All density of states near the Fermi level, maximum atomic spin moment and defect formation energy values in the following table come from PBE calculations in the unnamed code. The table covers 7 platinum vacancies.

```
crystal   crystal structure                                        defect  DOS within 0.4 eV of the Fermi level (states/eV per atom)  max. spin moment of an atom (μB)  defect formation energy (eV)
Ni2PdPt                Pmmm                  Pt vacancy, cell of 31 atoms                                                       1.48                             0.850                           1.7
NiPt                 P4/mmm                  Pt vacancy, cell of 31 atoms                                                       1.47                             0.821                           1.7
Mn5Pt2Re             P4/mmm  Pt vacancy (next to 12 Mn), cell of 31 atoms                                                       0.92                             3.181                           3.6
FePt3                P4/mmm    Pt vacancy (site 2 of 2), cell of 31 atoms                                                       0.97                             3.348                           1.6
MnPt3            Cu3Au type                  Pt vacancy, cell of 31 atoms                                                       0.85                             3.817                           1.3
FeHgPt2              P4/mmm                  Pt vacancy, cell of 31 atoms                                                       0.64                             3.150                           1.4
FePt                   R-3m                  Pt vacancy, cell of 31 atoms                                                       0.98                             2.979                           1.8
```

Crystals with a larger maximum atomic spin moment mostly have a lower density of states near the Fermi level. There are exceptions, such as the Pt vacancy in FePt3 and the Pt vacancy in FeHgPt2: the Pt vacancy in FePt3 has the larger maximum atomic spin moment (3.348 μB against 3.150 μB), yet its density of states near the Fermi level is higher (0.97 states/eV per atom against 0.64 states/eV per atom). Of all entries, the Pt vacancy in MnPt3 has the largest maximum atomic spin moment, at 3.817 μB, and the Pt vacancy in NiPt the smallest, at 0.821 μB. The defects are neutral, and their energies are given for atoms exchanged with the pure elements.